Crystals of two elements, minimum direct gaps

The following 11 crystals of two elements are listed with their minimum direct gaps, as calculated in VASP 6.6.1 with B3LYP. Geometry relaxation was done separately, with PBEsol. Mean atomic masses are taken from the formulas, not from the calculations.

| crystal | structure | minimum direct gap (eV) | mean atomic mass (u) |
|---|---|---|---|
| CdTe | wurtzite | 1.89 | 120.00 |
| InSb | zinc blende | 0.68 | 118.29 |
| Sb2Se5 | P2_1/c | 2.09 | 91.20 |
| Ba5P4 | Pnma | 2.34 | 90.06 |
| RuSe2 | Pnnm | 2.32 | 86.34 |
| Si3Sn | Fmm2 | 1.45 | 50.74 |
| Si5Ge3 | P-43m | 1.71 | 44.79 |
| Mg3As2 | P-3m1 | 2.23 | 44.55 |
| KC | Immm | 4.96 | 25.55 |
| Si3N4 | Fd-3m | 5.35 | 20.04 |
| BN | wurtzite | 10.46 | 12.41 |

- Crystals with a larger minimum direct gap mostly have a lower mean atomic mass.
- Sb2Se5 and Si3Sn depart from this. The minimum direct gap of Sb2Se5 is larger (2.09 eV against 1.45 eV), but its mean atomic mass is higher (91.20 u against 50.74 u).
- Minimum direct gap ranges from 0.68 eV for InSb to 10.46 eV for BN.